In GPAW, with PBEsol, the lattice parameter a and density were calculated for 8 crystals of space group P-62m that contain lead, and the table reports the results.

```
crystal,a (Å),density (g/cm³)
YGaPb,7.666,8.460
Zr3Cu4Pb2,6.639,9.749
NbMnPb,6.996,10.735
Ti3Co3Si2Pb,6.118,7.646
CaCdPb,7.669,7.431
HfFePb,6.501,13.254
Hf3Fe3Ge2Pb,6.409,12.242
NbCrPb,7.859,10.861
```

For these crystals, knowing the density says little about the lattice parameter a. Of all entries, NbCrPb shows the largest lattice parameter a and Ti3Co3Si2Pb the smallest, with 7.859 Å and 6.118 Å respectively.